## Films that contain cadmium: surface energy and mean nearest-neighbour distance

Using UPET with PET-MAD-S 1.6, the surface energy and mean nearest-neighbour distance of 14 films that contain cadmium were calculated, and they are listed in the following table.

| crystal | crystal structure | film | surface energy (J/m²) | mean nearest-neighbour distance (Å) |
|---|---|---|---|---|
| CdHg4Se5(100) | I-4m2 | 4.4 Å | 0.2 | 2.59 |
| ZnCdAsI(11-20) | R3m | 8.9 Å | 0.2 | 2.49 |
| Cd3Hg2Te5(100) | I-4m2 | 9.2 Å | 0.2 | 2.79 |
| Cd2HgTe2Se(11-20) | P3m1 | 6.7 Å | 0.3 | 2.70 |
| Cd2PbS3(100) | Imm2 | 4.2 Å | 0.3 | 2.50 |
| ZnCdSe2(11-20) | P3m1 | 12.4 Å | 0.3 | 2.48 |
| Cd3Te2S(100) | I-4m2 | 6.8 Å | 0.3 | 2.66 |
| Zn2CdSeS2(100) | I-4m2 | 4.0 Å | 0.4 | 2.31 |
| CdSb4(010) | P2_1/c | 12.1 Å | 0.4 | 2.84 |
| MgCd2S3(100) | Pmn2_1 | 4.1 Å | 0.4 | 2.41 |
| CdF2(111) | fluorite | 19.0 Å | 0.5 | 2.33 |
| SrCdSbF(100) | P4/nmm | 6.6 Å | 0.6 | 2.61 |
| BaCdAsF(100) | P4/nmm | 8.8 Å | 0.7 | 2.61 |
| LiCdCu2(10-10) | P6_3/mmc | 3.7 Å | 1.3 | 2.49 |

CdSb4(010) has the largest mean nearest-neighbour distance in the table, 2.84 Å, and Zn2CdSeS2(100) has the smallest, 2.31 Å. For these crystals, knowing the mean nearest-neighbour distance says little about the surface energy.